Volume per atom, shear modulus and maximum zone-centre phonon frequency without LO shift of crystals of space group Amm2 that contain cobalt

Here we give the volume per atom, shear modulus and maximum zone-centre phonon frequency without LO shift for 11 crystals of space group Amm2 that contain cobalt. These are calculated values, obtained with SevenNet-l3i5 in SevenNet.

\begin{tabular}{lrrr}
\hline
crystal & volume per atom (Å³) & shear modulus (GPa) & max. phonon at Γ, no LO shift (cm⁻¹) \\
\hline
Ti3CoPd2Ge3 & 15.1 & 52.00 & 268.0 \\
Co3Cu3Sn2 & 13.6 & 30.90 & 214.9 \\
TiCoSi4 & 13.3 & 32.03 & 448.9 \\
Fe3CoNiPd & 12.3 & 58.30 & 286.1 \\
Co2NiPt & 12.2 & 58.75 & 259.9 \\
Co4NiRu3 & 11.9 & 79.02 & 304.0 \\
Co7Ru & 11.4 & 73.60 & 282.3 \\
Fe3Co5 & 11.2 & 75.85 & 292.2 \\
CoNi2B3 & 8.0 & 81.74 & 772.8 \\
CoNiB2 & 7.9 & 91.83 & 690.6 \\
MnCoB2 & 7.9 & 109.67 & 672.9 \\
\hline
\end{tabular}

In this set, a higher shear modulus generally comes with a smaller volume per atom, although the relation is not strict. Compare Ti3CoPd2Ge3 and Co3Cu3Sn2. The shear modulus of Ti3CoPd2Ge3 (52.00 GPa) is higher than that of Co3Cu3Sn2 (30.90 GPa), but the volume per atom of Ti3CoPd2Ge3 (15.1 Å³) is larger than that of Co3Cu3Sn2 (13.6 Å³). Of all the crystals in the table, MnCoB2 has the highest shear modulus (109.67 GPa) and Co3Cu3Sn2 has the lowest shear modulus (30.90 GPa). Among the crystals that contain boron, 3 in number, the mean shear modulus is 94.41 GPa, against 57.56 GPa among the others.